**Change in volume per atom, distance to the site's neighbours, substitution energy and maximum gap near the Fermi level for a set of germanium-doped crystals**

For 12 germanium-doped crystals, change in volume per atom, distance to the site's neighbours, substitution energy and maximum gap near the Fermi level were computed at the PBE level using VASP and are summarized in the table.

| crystal | crystal structure | defect | change in volume (%) | mean distance to neighbours (Å) | substitution energy (eV) | max. gap near the Fermi level (eV) |
|---|---|---|---|---|---|---|
| Al4Sb2AsP | R3m | Ge-doped, cell of 32 atoms | 0.7 | 2.486 | 1.397 | 0.655 |
| ScInN2 | P-3m1 | Ge-doped, cell of 36 atoms | -1.4 | 2.131 | 0.605 | 0.686 |
| B2SbAs | R3m | Ge-doped, cell of 28 atoms | -2.2 | 2.103 | -0.219 | 0.733 |
| AlGaInP3 | P3m1 | Ge-doped, cell of 24 atoms | -1.2 | 2.409 | 0.970 | 0.954 |
| Na3PSe4 | P-42_1c | Ge-doped, cell of 32 atoms | 0.0 | 2.387 | 0.288 | 1.185 |
| Ga5AsP4 | I-4 | Ge-doped, cell of 40 atoms | 0.1 | 2.437 | 1.431 | 1.217 |
| Al2AsP | P3m1 | Ge-doped, +1.2% biaxial strain in the (0001) plane, cell of 36 atoms | 0.5 | 2.472 | 2.212 | 1.603 |
| Nb3Ga3N8 | Pm | Ge-doped, cell of 28 atoms | -0.2 | 1.896 | 0.955 | 1.701 |
| MgGa2O4 | spinel | Ge-doped, cell of 28 atoms | 1.7 | 2.039 | 2.340 | 2.598 |
| AlBN2 | P3m1 | Ge-doped, cell of 36 atoms | 1.0 | 1.937 | 5.117 | 3.258 |
| AlBO3 | R-3c | Ge-doped, cell of 40 atoms | 3.6 | 1.799 | 5.846 | 3.261 |
| Si3N4 | Fd-3m | Ge-doped, cell of 28 atoms | 1.6 | 1.866 | 2.087 | 3.380 |

Crystals with a larger maximum gap near the Fermi level tend to have a smaller distance to the site's neighbours. For Ge-doped Al2AsP and Ge-doped ScInN2 the trend does not hold: Ge-doped Al2AsP has the larger maximum gap near the Fermi level (1.603 eV, 0.686 eV for Ge-doped ScInN2), and its distance to the site's neighbours of 2.472 Å is larger than the 2.131 Å of Ge-doped ScInN2. The tendency is also broken by Ge-doped Ga5AsP4 relative to Ge-doped B2SbAs: maximum gap near the Fermi level of 1.217 eV against 0.733 eV, but distance to the site's neighbours of 2.437 Å against 2.103 Å, so the distance to the site's neighbours of Ge-doped Ga5AsP4 is larger despite its larger maximum gap near the Fermi level. The largest distance to the site's neighbours is found for Ge-doped Al4Sb2AsP, the smallest distance to the site's neighbours for Ge-doped AlBO3. Mean distance to the site's neighbours: 2.438 Å for the 5 crystals that contain phosphorus, 1.967 Å for the rest.